### Calculated mean nearest-neighbour distance, band gap, electron affinity and ionisation energy of films that contain oxygen

The table lists the mean nearest-neighbour distance, band gap, electron affinity and ionisation energy of 18 films that contain oxygen, calculated with r2SCAN in VASP.

| crystal | crystal structure | film | mean nearest-neighbour distance (Å) | band gap (eV) | electron affinity (eV) | ionisation energy (eV) |
|---|---|---|---|---|---|---|
| BaO(001) | rock salt | 8.2 Å | 2.690 | 2.4 | 0.8 | 3.189 |
| ScTaO4(010) | P-1 | 10.2 Å | 1.966 | 2.9 | 0.8 | 3.789 |
| MgO(001) | rock salt | 12.5 Å | 2.092 | 4.3 | 1.1 | 5.448 |
| NaLaO2(11-20) | R-3m | 5.4 Å | 2.325 | 2.3 | 1.2 | 3.474 |
| ZrTiO4(001) | P2_1 | 10.2 Å | 1.937 | 3.0 | 1.2 | 4.218 |
| LaCuO2(11-20) | R-3m | 9.6 Å | 1.931 | 2.1 | 1.3 | 3.476 |
| YScO3(010) | P2_1/m | 3.7 Å | 2.054 | 4.1 | 1.4 | 5.491 |
| ZrHfO4(110) | I4_1/a | 5.4 Å | 2.057 | 3.3 | 2.3 | 5.595 |
| Sc2O3(0001) | P-3m1 | 5.6 Å | 2.124 | 4.5 | 3.0 | 7.408 |
| CsReO4(001) | I4_1/amd | 7.3 Å | 1.959 | 4.7 | 3.0 | 7.621 |
| ZrO2(100) | C2/m | 6.3 Å | 2.005 | 4.8 | 3.0 | 7.848 |
| SiO2(110) | rutile | 14.8 Å | 1.736 | 4.7 | 3.5 | 8.255 |
| Nb2O5(010) | Pmmn | 6.5 Å | 1.866 | 2.3 | 3.8 | 6.078 |
| SiGeO4(001) | P2_1/c | 9.4 Å | 1.723 | 3.3 | 4.1 | 7.485 |
| In2O3(0001) | R-3c | 12.1 Å | 2.090 | 1.8 | 4.6 | 6.402 |
| SnSiO4(010) | P2_12_12 | 9.8 Å | 1.759 | 2.5 | 4.9 | 7.379 |
| GeO2(001) | rutile | 7.2 Å | 1.825 | 1.2 | 6.1 | 7.324 |
| SnO2(101) | rutile | 8.0 Å | 2.030 | 1.2 | 6.2 | 7.470 |

A larger electron affinity tended to go with a higher ionisation energy. A counterexample was GeO2(001) compared with ZrO2(100). Its electron affinity of 6.1 eV exceeded the 3.0 eV of ZrO2(100), but its ionisation energy of 7.324 eV was lower than the 7.848 eV of ZrO2(100).